## Crystals of space group Pm that contain germanium: formation energy and mean nearest-neighbour distance

The following table reports calculated formation energy and mean nearest-neighbour distance for 10 crystals of space group Pm that contain germanium. The calculations were made with PBE, and Quantum ESPRESSO was used throughout. The mean atomic mass is not a result of the calculations. It follows directly from the chemical formula.

```
crystal         formation energy (eV/atom)  mean atomic mass (u)  mean nearest-neighbour distance (Å)
InGe4BiSb2Te10                       -0.09                   119                                2.827
HfTi3Si2Ge2                          -0.67                    65                                2.562
PdPt3Ge4                             -0.47                   123                                2.510
Ti3TaSi3Ge                           -0.62                    60                                2.503
Pt4Si3Ge                             -0.61                   117                                2.444
Pd4Ir2SiGe2                          -0.42                   109                                2.435
CoNiCuGe2                            -0.17                    65                                2.431
Si3GeC2                               0.20                    30                                1.980
Zn5Ge3O8                             -1.21                    42                                1.929
HfGe5N8                              -0.23                    47                                1.867
```

The mean nearest-neighbour distance ranges from 1.867 Å for HfGe5N8 to 2.827 Å for InGe4BiSb2Te10. Taken as a whole, the table shows a higher mean atomic mass for crystals whose mean nearest-neighbour distance is larger.

The tendency does not hold for HfTi3Si2Ge2 and Pt4Si3Ge. With a mean nearest-neighbour distance of 2.562 Å, HfTi3Si2Ge2 lies above Pt4Si3Ge at 2.444 Å, yet the mean atomic mass of HfTi3Si2Ge2 is lower, with 65 u against 117 u. Another departure concerns Ti3TaSi3Ge and Pd4Ir2SiGe2. Although Ti3TaSi3Ge possesses the larger mean nearest-neighbour distance of the two, 2.503 Å as opposed to 2.435 Å, its mean atomic mass of 60 u is lower than that of Pd4Ir2SiGe2, which is 109 u. Pt4Si3Ge and CoNiCuGe2 have nearly the same mean nearest-neighbour distance (2.444 Å and 2.431 Å) but clearly different values of mean atomic mass (117 u and 65 u).